# Maximum shift of a host atom and maximum gap near the Fermi level of point defects in crystals that contain barium

8 point defects in crystals that contain barium. Columns: maximum shift of a host atom and maximum gap near the Fermi level. Values calculated with LDA, run in the unnamed plane-wave code.

| crystal | crystal structure | defect | max. shift of a host atom (Å) | max. gap near the Fermi level (eV) |
|---|---|---|---|---|
| BaSrTiSnO6 | Pmm2 | Ti interstitial, cell of 31 atoms | 0.9 | 2.872 |
| Ba2ZrTiO6 | P4mm | Ti vacancy, cell of 39 atoms | 0.3 | 2.729 |
| BaTiO3 | Amm2 | Ti vacancy, +2.4% biaxial strain in the (001) plane, cell of 29 atoms | 0.3 | 2.460 |
| Ba3GeO5 | I4/mcm | O vacancy (next to 1 Ge), cell of 35 atoms | 0.3 | 3.152 |
| Ba2I2O | Ibam | Li interstitial, cell of 31 atoms | 0.2 | 2.617 |
| Ba3TiO5 | I4/mcm | Ti vacancy, cell of 35 atoms | 0.2 | 3.006 |
| Ba4ICl7 | Pm | H interstitial, cell of 25 atoms | 0.1 | 1.476 |
| Ba2TiSnO6 | Fm-3m | Sn-on-Ti antisite, cell of 40 atoms | 0.1 | 2.888 |

Maximum gap near the Fermi level versus maximum shift of a host atom: no discernible pattern. Of all entries, the O vacancy in Ba3GeO5 has the largest maximum gap near the Fermi level and the H interstitial in Ba4ICl7 the smallest (3.152 eV and 1.476 eV).